### Calculated volume per atom, lattice thermal conductivity at 300 K and density of crystals that contain zinc

The table lists the volume per atom, lattice thermal conductivity at 300 K and density of 6 crystals that contain zinc, calculated with PET-OMAD-S in UPET 0.3.1.

| crystal | structure | volume per atom (Å³) | lattice thermal conductivity at 300 K (W/(m K)) | density (g/cm³) |
|---|---|---|---|---|
| Ca2ZnN2 | I4/mmm | 15.619 | 9.1 | 3.7 |
| Zn2TeS | R3m | 23.485 | 9.8 | 5.1 |
| CdZnS2 | P-4m2 | 21.839 | 15.6 | 4.6 |
| Zn4Se3S | P-43m | 21.543 | 15.6 | 5.1 |
| InGaZnO4 | R3m | 11.698 | 17.3 | 6.4 |
| ZnGa2O4 | spinel | 10.379 | 20.6 | 6.1 |

Sorting by density roughly sorts by lattice thermal conductivity at 300 K too: a higher density mostly goes with a higher lattice thermal conductivity at 300 K. Compare Zn2TeS and CdZnS2: the density of Zn2TeS is higher (5.1 g/cm³ against 4.6 g/cm³), while its lattice thermal conductivity at 300 K of 9.8 W/(m K) is lower than the 15.6 W/(m K) of CdZnS2. Across the table the density ranges from 3.7 g/cm³ for Ca2ZnN2 to 6.4 g/cm³ for InGaZnO4.